Calculations with PBEsol, run in VASP 6.6.1, provide the mean nearest-neighbour distance, formation energy and effective electron mass of the 11 crystals that contain lanthanum below. The mean atomic mass listed here derives from the formula and needs no calculation.

```
crystal             mean atomic mass (u)  mean nearest-neighbour distance (Å)  formation energy (eV/atom)  electron mass (mₑ)
CsLaAsCl (R3m)                        96                                 3.12                       -1.49               0.767
La3AgGeS7 (P6_3)                      68                                 2.45                       -1.58               0.945
KLaHfSnO6 (P4/mmm)                    57                                 2.19                       -2.82               0.469
LaSn2BiO6 (R-3)                       68                                 2.18                       -1.67               0.991
KLaHf2O6 (Pmm2)                       63                                 2.17                       -3.40               0.628
LaSc2BiO6 (I-42m)                     53                                 2.14                       -2.96               0.432
La4HfTi3O14 (R-3m)                    50                                 2.06                       -3.48               1.038
La2ScAlO6 (P4/mbm)                    45                                 2.05                       -3.51               0.676
La4Zr2SiO12 (R-3)                     50                                 2.03                       -3.44               2.314
CaLaScO4 (I4mm)                       41                                 2.02                       -2.83               0.688
La2Si2O7 (Fd-3m)                      41                                 1.96                       -3.02               0.351
```

The mean nearest-neighbour distance ranges from 1.96 Å for La2Si2O7 to 3.12 Å for CsLaAsCl. The mean nearest-neighbour distance and the mean atomic mass mostly rise together: a larger mean nearest-neighbour distance usually comes with a higher mean atomic mass. One exception involves KLaHfSnO6 and LaSn2BiO6. The mean nearest-neighbour distance of KLaHfSnO6 (2.19 Å) exceeds that of LaSn2BiO6 (2.18 Å), while its mean atomic mass (57 u) is lower than that of LaSn2BiO6 (68 u).